Below are maximum zone-centre phonon frequency without LO shift and elastic constant C11 of 18 crystals of two elements. All values were calculated with EAM in LAMMPS 22 Jul 2025.

```
crystal               max. phonon at Γ, no LO shift (cm⁻¹)  C11 (GPa)
ZrMo2 (cubic Laves)                                  311.7        348
Mg7Zr (Fm-3m)                                        299.6         67
Ta5Mo3 (R32)                                         280.4        320
CoNi2 (CdI2 type)                                    277.7        311
TiMo2 (I4/mmm)                                       272.6        330
Co2Cu (CdI2 type)                                    267.2        261
FeCu (R-3m)                                          266.6        216
Cu5Ag (P4/mmm)                                       250.3        140
NiPd (WC type)                                       248.1        228
Al2Pt (antifluorite)                                 244.7        133
FePd (NiAs type)                                     239.7        250
FeW3 (Fm-3m)                                         227.7        395
TaCo (CsCl type)                                     223.1        152
TaW2 (I4/mmm)                                        183.3        402
PdPt4 (R-3m)                                         181.7        373
Ag3Au5 (I4/mmm)                                      171.5        212
Ag6Au (R-3)                                          164.0        160
Ag4Au (R-3m)                                         163.7        168
```

Here elastic constant C11 says little about maximum zone-centre phonon frequency without LO shift. The highest maximum zone-centre phonon frequency without LO shift belongs to ZrMo2 (311.7 cm⁻¹), the lowest maximum zone-centre phonon frequency without LO shift to Ag4Au (163.7 cm⁻¹). Elastic constant C11 is almost the same for FeCu and Ag3Au5, 216 GPa and 212 GPa, while maximum zone-centre phonon frequency without LO shift differs clearly: 266.6 cm⁻¹ against 171.5 cm⁻¹.